For 7 crystals of space group P4/nbm, the maximum atomic spin moment, formation energy and lattice parameter a were calculated with PBE+U using VASP 6.6.1, and the results are gathered in the following table. The mean atomic mass requires no calculation, since it is fixed by the chemical formula alone.

```
crystal,max. spin moment of an atom (μB),mean atomic mass (u),formation energy (eV/atom),a (Å)
Gd2Al12Cu,6.93,47,-0.207,6.03
Gd2Al4Ga8Pd,6.93,72,-0.366,6.05
Gd2Ga12Ni,6.93,81,-0.366,6.03
Gd2Al12Pt,6.93,56,-0.373,5.99
EuAl2Te4,6.75,102,-1.076,8.34
Eu2Ga12Ni,6.72,80,-0.347,6.09
Eu2NiSi12,6.70,47,-0.016,6.13
```

The largest lattice parameter a in the table is found for EuAl2Te4, namely 8.34 Å, and the smallest for Gd2Al12Pt, namely 5.99 Å. The maximum atomic spin moment and the lattice parameter a tend to run in opposite directions here: a larger maximum atomic spin moment usually goes together with a smaller lattice parameter a. An exception can be seen in EuAl2Te4 compared with Eu2Ga12Ni, since EuAl2Te4 has a larger maximum atomic spin moment (6.75 μB as opposed to 6.72 μB) but a larger lattice parameter a (8.34 Å as opposed to 6.09 Å). Taken as a group, the 4 crystals that contain gadolinium show a mean lattice parameter a of 6.03 Å, compared with 6.85 Å for the others.